# Calculated densities of states near the Fermi level of crystals that contain lead

Here we collect the densities of states near the Fermi level of 9 crystals that contain lead. The values come from calculations with PBE, run in VASP 6.6.1. The mean atomic mass comes from the chemical formula, not from the calculations.

```
crystal     structure  mean atomic mass (u)  DOS within 0.2 eV of the Fermi level (states/eV per atom)
Au2PbSb2         Cmcm                 168.9                                                        0.5
Mn2GaAg4Pb       R-3m                 102.3                                                        0.4
GePb             R-3m                 139.9                                                        0.6
RhPb2          I4/mcm                 172.4                                                        0.6
NbPb2BiO6      P4/mmm                  81.2                                                        0.2
Pb5C3            Pmm2                 134.0                                                        0.3
Ni3SnPbS2        R-3m                  80.9                                                        0.5
LaRu3Pb2       P6/mmm                 142.8                                                        1.2
TiSnPb2S6        Pmm2                  77.3                                                        0.1
```

The density of states near the Fermi level ranges from 0.1 states/eV per atom for TiSnPb2S6 to 1.2 states/eV per atom for LaRu3Pb2. The mean atomic mass tends to follow the density of states near the Fermi level. When the density of states near the Fermi level is higher, the mean atomic mass is mostly higher. Ni3SnPbS2 and Pb5C3 break the pattern. The density of states near the Fermi level is 0.5 states/eV per atom for Ni3SnPbS2 and 0.3 states/eV per atom for Pb5C3. The mean atomic mass is 80.9 u for Ni3SnPbS2 and 134.0 u for Pb5C3, so that of Ni3SnPbS2 is lower. These calculations do not show whether all of these crystals can be made. Some exist only on paper.